The density of states near the Fermi level and change in volume per atom of point defects in crystals that contain ruthenium

This table brings together 10 point defects in crystals that contain ruthenium and their density of states near the Fermi level and change in volume per atom. The numbers come from PBEsol calculations run in GPAW.

| crystal | crystal structure | defect | DOS within 0.4 eV of the Fermi level (states/eV per atom) | change in volume (%) |
|---|---|---|---|---|
| Ti4NiRu5 | P4/mmm | 20% Fe | 0.6 | -1.57 |
| RuWO5 | Amm2 | 20% N, +0.75% biaxial strain in the (100) plane | 0.4 | 0.04 |
| LaRu3SiGe | P-6c2 | 16.7% As | 0.8 | 0.06 |
| CeRuPO | P4/nmm | 25% N | 1.1 | 0.13 |
| Rh3Ru7 | P-6m2 | 11.1% Pt | 1.0 | 0.34 |
| TaCo2Ru | P4/mmm | 25% Pd | 1.0 | 0.42 |
| AlRu | P4/mmm | Au-doped, +3% biaxial strain in the (001) plane, cell of 32 atoms | 0.7 | 0.69 |
| Sr2HfRuO6 | I4/m | 16.7% N | 0.4 | 0.71 |
| LaRu2P2 | I4/mmm | 10% Ag | 0.5 | 1.92 |
| RuWP2 | Pmn2_1 | 25% Zr | 0.6 | 4.35 |

Looking down the change in volume per atom column, the largest value belongs to RuWP2 with 25% Zr (4.35 %) and the smallest to Ti4NiRu5 with 20% Fe (-1.57 %). We looked for a connection between the density of states near the Fermi level and the change in volume per atom in these data, but there is no clear one. The 3 crystals that contain phosphorus have a mean change in volume per atom of 2.13 %. The others average 0.10 %.